**Computed band gap and lattice parameter c for crystals of space group R-3m that contain oxygen**

The values below are calculated with PBE+D3 in CP2K and cover the band gap and lattice parameter c of 7 crystals of space group R-3m that contain oxygen.

| crystal | band gap (eV) | c (Å) |
|---|---|---|
| Cs2O | 0.909 | 20.25 |
| LaCuO2 | 2.645 | 17.11 |
| MgZnO2 | 2.394 | 14.77 |
| AlAuO2 | 0.000 | 18.94 |
| AlCuO2 | 1.715 | 17.18 |
| AlAgO2 | 1.427 | 18.53 |
| LiAlO2 | 6.494 | 14.13 |

A larger lattice parameter c largely goes together with a smaller band gap, though not for every pair of crystals. Cs2O departs from this trend: its lattice parameter c is larger than that of AlAuO2 (20.25 Å against 18.94 Å), yet its band gap is larger (0.909 eV against 0.000 eV). The largest band gap belongs to LiAlO2, with 6.494 eV. At the other end, the band gap of AlAuO2 is smallest, with 0.000 eV. PBE+D3 usually underestimates band gaps relative to measurement.